The table lists the elastic constant C44, entropy at 298 K and effective electron mass of 10 crystals that contain iodine, all calculated with PBEsol in VASP.

<table>
<tr><th>crystal</th><th>structure</th><th>C44 (GPa)</th><th>entropy at 298 K (J/(K·mol of atoms))</th><th>electron mass (mₑ)</th></tr>
<tr><td>Rb2IBrO6</td><td>R3m</td><td>16</td><td>31.7</td><td>0.6</td></tr>
<tr><td>BaIF</td><td>P4/nmm</td><td>22</td><td>42.5</td><td>0.5</td></tr>
<tr><td>SrIF</td><td>P4/nmm</td><td>14</td><td>38.9</td><td>0.4</td></tr>
<tr><td>PbIF</td><td>P4/nmm</td><td>10</td><td>46.0</td><td>0.4</td></tr>
<tr><td>LiI</td><td>wurtzite</td><td>4</td><td>41.3</td><td>0.3</td></tr>
<tr><td>KI</td><td>rock salt</td><td>3</td><td>53.4</td><td>0.3</td></tr>
<tr><td>K3IO</td><td>Pm-3m</td><td>13</td><td>43.1</td><td>0.3</td></tr>
<tr><td>CsRbI2</td><td>P4/mmm</td><td>7</td><td>61.8</td><td>0.3</td></tr>
<tr><td>RbI</td><td>CsCl type</td><td>6</td><td>58.8</td><td>0.3</td></tr>
<tr><td>CsI</td><td>CsCl type</td><td>7</td><td>61.5</td><td>0.3</td></tr>
</table>

On the whole, the crystals with the higher entropy at 298 K have the smaller effective electron mass. PbIF and LiI break the tendency. The entropy at 298 K is higher for PbIF (46.0 J/(K·mol of atoms), against 41.3 J/(K·mol of atoms)), while the effective electron mass is larger for PbIF (0.4 mₑ, against 0.3 mₑ).

CsRbI2 has the highest entropy at 298 K in the table, 61.8 J/(K·mol of atoms), and Rb2IBrO6 has the lowest entropy at 298 K, 31.7 J/(K·mol of atoms). BaIF and K3IO have nearly the same entropy at 298 K, 42.5 J/(K·mol of atoms) and 43.1 J/(K·mol of atoms), yet their effective electron mass differs clearly: 0.5 mₑ against 0.3 mₑ.